Table of formation energy, maximum atomic spin moment and volume per atom for crystals that contain platinum

This table holds formation energy, maximum atomic spin moment and volume per atom for 16 crystals that contain platinum. The values come from PBE+U calculations run in VASP 6.6.1.

| crystal | formation energy (eV/atom) | max. spin moment of an atom (μB) | volume per atom (Å³) |
|---|---|---|---|
| Ba3MnPtO6 (R-3c) | -2.42 | 4.59 | 16.01 |
| Li2MnPtO4 (P2/c) | -1.76 | 4.59 | 10.26 |
| MnPtF4 (I4/mcm) | -2.02 | 4.70 | 13.03 |
| Na2CrPtF7 (Cc) | -2.46 | 2.98 | 14.14 |
| EuPt2Sn3 (Cmcm) | -0.50 | 6.75 | 22.93 |
| GdMgIn3Pt (Pmma) | -0.53 | 6.98 | 22.78 |
| MgCoPtO4 (Imma) | -1.73 | 2.68 | 11.35 |
| KMnPtF5 (Imma) | -2.40 | 4.66 | 16.55 |
| GdPdPtAs2 (P4/nmm) | -0.76 | 6.91 | 19.47 |
| Ba2VPtO6 (Fm-3m) | -2.34 | 0.39 | 13.24 |
| Gd2NiPtP2 (Pmc2_1) | -1.25 | 6.92 | 18.63 |
| Eu2NiPt2C6 (Cmmm) | 0.61 | 6.66 | 12.08 |
| MnPdPt2O6 (Cmmm) | -1.23 | 4.62 | 11.73 |
| EuGa4Pt4 (P6_3/mmc) | -0.65 | 6.70 | 19.12 |
| GdTlPt (Pnma) | -0.71 | 6.94 | 23.47 |
| EuAl4Ga2Pt6 (Immm) | -0.81 | 6.70 | 16.91 |

In most pairs, the crystal with the larger volume per atom also has the larger maximum atomic spin moment. Compare Ba3MnPtO6 with Eu2NiPt2C6. With 16.01 Å³, Ba3MnPtO6 has a larger volume per atom than Eu2NiPt2C6 (12.08 Å³), and still its maximum atomic spin moment of 4.59 μB is smaller than that of Eu2NiPt2C6, which is 6.66 μB. For MnPtF4 and Ba2VPtO6 the volume per atom is almost the same, 13.03 Å³ and 13.24 Å³, but the maximum atomic spin moments differ clearly, at 4.70 μB and 0.39 μB. The largest maximum atomic spin moment in the table belongs to GdMgIn3Pt, at 6.98 μB. At the other end is Ba2VPtO6, with 0.39 μB. Averaged over the 5 crystals that contain oxygen, the maximum atomic spin moment is 3.37 μB, against 6.08 μB for the rest.